**A table of maximum shift of a host atom and outward shift of the neighbours for point defects in crystals that contain cadmium**

We begin with a table of 11 point defects in crystals that contain cadmium and their maximum shift of a host atom and outward shift of the neighbours. The values come from calculations with Stillinger-Weber, carried out in LAMMPS 22 Jul 2025.

| crystal | crystal structure | defect | max. shift of a host atom (Å) | mean outward shift of neighbours (Å) |
|---|---|---|---|---|
| Zn3CdHg3Te7 | R3m | Hg-on-Zn antisite (site 2 of 3), cell of 42 atoms | 0.13 | 0.12 |
| CdTe | zinc blende | Cd-on-Te antisite, cell of 32 atoms | 0.10 | 0.10 |
| Cd3HgTe2Se2 | P3m1 | Cd vacancy (site 3 of 3), cell of 31 atoms | 0.07 | 0.04 |
| Cd6Se5S | R3 | Cd vacancy (site 4 of 4), cell of 23 atoms | 0.06 | 0.01 |
| Cd2SeS | P-4m2 | S-on-Se antisite (site 1 of 2), cell of 24 atoms | 0.06 | −0.06 |
| ZnCd2SeS2 | P3m1 | Se vacancy (site 2 of 2), cell of 35 atoms | 0.14 | −0.09 |
| CdHgTeSe | P3m1 | Te vacancy, cell of 35 atoms | 0.15 | −0.09 |
| Zn3CdSeS3 | Cm | Zn-on-Cd antisite, +1.6% biaxial strain in the (001) plane, cell of 32 atoms | 0.13 | −0.12 |
| Cd2HgTeS2 | P3m1 | Cd vacancy (next to 1 S and 3 Te), cell of 23 atoms | 0.41 | −0.28 |
| Zn2Cd3S5 | Cm | Zn vacancy (site 2 of 2), cell of 29 atoms | 0.37 | −0.33 |
| Cd2Hg2Te3Se | R3m | Cd vacancy (next to 4 Te), cell of 31 atoms | 0.58 | −0.55 |

Crystals with a larger maximum shift of a host atom tend to have a smaller outward shift of the neighbours. We should not read too much into this tendency. For the Hg-on-Zn antisite in Zn3CdHg3Te7 the maximum shift of a host atom is 0.13 Å and for the S-on-Se antisite in Cd2SeS it is 0.06 Å, so the Hg-on-Zn antisite in Zn3CdHg3Te7 has the larger maximum shift of a host atom. Its outward shift of the neighbours, however, is larger, at 0.12 Å against −0.06 Å. The Cd-on-Te antisite in CdTe and the Cd vacancy in Cd6Se5S also go against the tendency. The Cd-on-Te antisite in CdTe has the larger maximum shift of a host atom of the two, 0.10 Å compared with 0.06 Å, but its outward shift of the neighbours of 0.10 Å is larger than the 0.01 Å of the Cd vacancy in Cd6Se5S. The outward shift of the neighbours of the Hg-on-Zn antisite in Zn3CdHg3Te7, 0.12 Å, is the largest in the table, while that of the Cd vacancy in Cd2Hg2Te3Se, −0.55 Å, is the smallest.